**Films that contain gallium, calculated electron affinity, ionisation energy and band gap**

This section collects electron affinity, ionisation energy and band gap for 16 films that contain gallium. All values are my own r2SCAN+D3(BJ) results from GPAW 26.7.0. The geometries come from a prior relaxation with PBEsol.

\begin{tabular}{lrrrrr}
\hline
crystal & crystal structure & film & electron affinity (eV) & ionisation energy (eV) & band gap (eV) \\
\hline
GaInP2(100) & Pmn2\_1 & 10.0 Å & 4.15 & 5.5 & 1.35 \\
AlGa2As3(11-20) & P3m1 & 4.0 Å & 3.65 & 5.6 & 1.98 \\
GaIn2P3(100) & I-4m2 & 4.0 Å & 3.73 & 5.5 & 1.81 \\
Al2Ga2In2As3P3(100) & – & 8 Å, P at the surface & 4.10 & 5.5 & 1.36 \\
GaInAsN(11-20) & P3m1 & 5.4 Å & 4.57 & 4.9 & 0.35 \\
GaCuSe2(110) & I-42d & 7.9 Å & 3.85 & 5.3 & 1.45 \\
GaP(10-10) & wurtzite & 10.0 Å & 3.77 & 5.5 & 1.72 \\
Ga3As2P(11-20) & P3m1 & 5.9 Å & 4.88 & 5.4 & 0.50 \\
Al2Ga2In2Sb3As3(100) & – & 8 Å, Sb at the surface & 3.97 & 4.5 & 0.57 \\
GaAgTe2(110) & I-42d & 11.1 Å & 3.85 & 5.4 & 1.58 \\
Al2GaAs2P(11-20) & P3m1 & 5.9 Å & 5.02 & 5.6 & 0.58 \\
Ga3InN4(010) & Cm & 8.2 Å & 4.27 & 5.8 & 1.55 \\
GaSb(110) & zinc blende & 13.0 Å & 4.03 & 4.7 & 0.67 \\
Al2GaAs3(100) & I-4m2 & 8.0 Å & 4.14 & 5.5 & 1.39 \\
AlGa4As5(100) & Imm2 & 8.1 Å & 3.99 & 5.3 & 1.34 \\
AlGaInAs3(100) & – & 8 Å, As at the surface & 4.01 & 5.3 & 1.26 \\
\hline
\end{tabular}

As a rule, a larger electron affinity goes with a smaller band gap here, with some exceptions. The tendency does not hold for Ga3InN4(010) and Al2Ga2In2Sb3As3(100). Although Ga3InN4(010) has the larger electron affinity, 4.27 eV compared with 3.97 eV, its band gap of 1.55 eV is larger than the 0.57 eV of Al2Ga2In2Sb3As3(100). Al2Ga2In2Sb3As3(100) and AlGaInAs3(100) have nearly the same electron affinity (3.97 eV and 4.01 eV) but clearly different band gap (0.57 eV and 1.26 eV).